## Calculated volume per atom and density for crystals of space group Pm-3n

Here we list volume per atom and density for 13 crystals of space group Pm-3n. The calculations used PBE and were run in VASP. The mean atomic mass is given by the formula of each crystal. It is not a result of the calculations.

| crystal | mean atomic mass (u) | volume per atom (Å³) | density (g/cm³) |
|---|---|---|---|
| BN | 12 | 7.3 | 2.8 |
| Fe | 56 | 11.5 | 8.1 |
| SiC | 20 | 12.8 | 2.6 |
| Al3N | 24 | 13.9 | 2.8 |
| VS3 | 37 | 14.4 | 4.2 |
| TaSi3 | 66 | 15.0 | 7.3 |
| ReCl3 | 73 | 18.4 | 6.6 |
| Hf3H | 134 | 19.1 | 11.7 |
| Ga | 70 | 19.4 | 6.0 |
| RbSi3Ge3 | 55 | 24.3 | 3.8 |
| GaSb3 | 109 | 26.5 | 6.8 |
| Br | 80 | 26.5 | 5.0 |
| SiTe3 | 103 | 26.6 | 6.4 |

The largest volume per atom belongs to SiTe3 (26.6 Å³). The smallest volume per atom belongs to BN (7.3 Å³). Sorting by mean atomic mass roughly sorts by volume per atom too. Crystals with a higher mean atomic mass mostly have a larger volume per atom. ReCl3 is an exception. Its mean atomic mass is higher than that of RbSi3Ge3 (73 u against 55 u). Yet its volume per atom is smaller: 18.4 Å³ against 24.3 Å³. Fe and RbSi3Ge3 have nearly the same mean atomic mass (56 u and 55 u). Their volume per atom differs clearly: 11.5 Å³ against 24.3 Å³.